## Crystals of four elements: mean nearest-neighbour distance, shear modulus and density

This section treats 13 crystals of four elements. The table gives their mean nearest-neighbour distance, shear modulus and density, each computed with PBEsol in VASP.

```
crystal     structure  mean nearest-neighbour distance (Å)  shear modulus (GPa)  density (g/cm³)
Hf2GeSnO8        Cmm2                                 1.98                  105            8.085
HfSiGe2O8        Immm                                 1.85                  119            6.750
LiGaHg2Te4        I-4                                 2.69                   13            6.492
HfGeN2O          I4mm                                 1.89                   34            6.469
Cd2Hg2SeS3       P3m1                                 2.55                   16            6.388
Sr2NiMoO6       Fm-3m                                 2.09                   77            5.930
ZnBe2CdTe4         Cm                                 2.50                   26            5.594
AlGaIn2Se6      P-6m2                                 2.57                   19            5.459
Mg2Hg2SeS3       Fmm2                                 2.49                   16            5.239
Be2Cd3Se4S      I-4m2                                 2.42                   23            5.179
AlGa3SbAs3        R3m                                 2.49                   38            5.000
Cs2LiGaCl6      Fm-3m                                 2.64                   13            3.661
Al2BAsP2        I-4m2                                 2.23                   53            3.104
```

If we separate the 4 crystals that contain oxygen from the rest, their mean shear modulus is 84 GPa, against 24 GPa for the remainder. A larger mean nearest-neighbour distance tends to go with a lower shear modulus in this table. Sr2NiMoO6 and HfGeN2O depart from the trend. With a mean nearest-neighbour distance of 2.09 Å, Sr2NiMoO6 exceeds HfGeN2O (1.89 Å), yet the shear modulus of Sr2NiMoO6, 77 GPa, is higher than that of HfGeN2O, 34 GPa.